The change in volume per atom and distance to the site's neighbours of point defects in crystals that contain boron from calculations

In this section we compare 9 point defects in crystals that contain boron. With r2SCAN in GPAW 26.7.0, we calculate their change in volume per atom and distance to the site's neighbours, which the table lists.

\begin{tabular}{lrrrr}
\hline
crystal & crystal structure & defect & change in volume (\%) & mean distance to neighbours (Å) \\
\hline
B2PN & P-4m2 & 25\% Si & 12.439 & 2.047 \\
ReB2 & P6\_3/mmc & 25\% Mo & 1.099 & 2.306 \\
RuRe2B2 & P4/mbm & 25\% W & 0.980 & 2.649 \\
Ru2B3 & P6\_3/mmc & 16.7\% C & 0.825 & 1.638 \\
SrB6 & Pm-3m & Ba-doped, cell of 56 atoms & 0.752 & 3.102 \\
TiB2 & P6/mmm & Mo-doped, cell of 24 atoms & -0.008 & 2.387 \\
Al4BSbAs4 & Cm & 12.5\% Zn & -0.854 & 2.434 \\
CaB6 & Pm-3m & 4.17\% C & -1.903 & 1.664 \\
B3Sb2As & P3m1 & 25\% C & -9.797 & 2.037 \\
\hline
\end{tabular}

The distance to the site's neighbours ranges from 1.638 Å for Ru2B3 with 16.7% C up to 3.102 Å for Ba-doped SrB6. The distance to the site's neighbours does not follow the change in volume per atom in any clear way here.